The electron affinity, ionisation energy and band gap of films that contain selenium

The table below lists the electron affinity, ionisation energy and band gap of 15 films that contain selenium, all calculated with TPSS in VASP. Before these calculations, the structures had been relaxed with r2SCAN.

\begin{tabular}{lrrrrr}
\hline
crystal & crystal structure & film & electron affinity (eV) & ionisation energy (eV) & band gap (eV) \\
\hline
GeSn2Te2Se(11-20) & P3m1 & 8.5 Å & 3.92 & 4.752 & 0.830 \\
Mg2SeS(100) & Pmmn & 9.4 Å & 3.52 & 4.919 & 1.395 \\
GaAgSe2(110) & I-42d & 8.4 Å & 4.13 & 5.716 & 1.588 \\
LaSeF(11-20) & P6\_3/mmc & 8.4 Å & 2.83 & 4.987 & 2.155 \\
ZnSe(110) & zinc blende & 10.0 Å & 3.69 & 5.702 & 2.013 \\
Zn3SeS2(11-20) & P3m1 & 5.8 Å & 3.46 & 5.899 & 2.441 \\
CuBiSeO(100) & P4/nmm & 7.8 Å & 3.63 & 4.173 & 0.547 \\
Sn3TeSe2(100) & Immm & 8.7 Å & 3.84 & 4.348 & 0.506 \\
Pb2SeS(100) & P4/nmm & 8.6 Å & 3.24 & 4.486 & 1.243 \\
Sn3Te2Se(010) & C2/m & 13.1 Å & 3.86 & 4.459 & 0.600 \\
SnPbTeSe(11-20) & R3m & 8.8 Å & 3.58 & 4.520 & 0.945 \\
Cd2TeSe(11-20) & P3m1 & 8.9 Å & 3.93 & 5.616 & 1.690 \\
MgZn2Se3(010) & Imm2 & 6.1 Å & 3.76 & 6.135 & 2.380 \\
Pb5Se2S3(010) & Immm & 6.1 Å & 2.80 & 4.406 & 1.603 \\
Cd3SeS2(010) & Imm2 & 18.8 Å & 4.47 & 5.782 & 1.310 \\
\hline
\end{tabular}

Of all the crystals here, MgZn2Se3(010) has the highest ionisation energy (6.135 eV) and CuBiSeO(100) the lowest (4.173 eV). There is a clear tendency here for a higher ionisation energy to come with a larger band gap. GeSn2Te2Se(11-20) and Pb5Se2S3(010) go against this trend. GeSn2Te2Se(11-20) has the higher ionisation energy (4.752 eV against 4.406 eV), yet its band gap is smaller, at 0.830 eV against 1.603 eV. Likewise, Cd3SeS2(010) has a higher ionisation energy than LaSeF(11-20) (5.782 eV and 4.987 eV respectively), yet its band gap is smaller: 1.310 eV, compared with 2.155 eV for LaSeF(11-20). Although the ionisation energy of Sn3TeSe2(100) (4.348 eV) is close to that of Pb5Se2S3(010) (4.406 eV), the two differ clearly in band gap: 0.506 eV for Sn3TeSe2(100), 1.603 eV for Pb5Se2S3(010). On average, the ionisation energy is 5.912 eV for the 3 crystals that contain zinc and 4.847 eV for the others.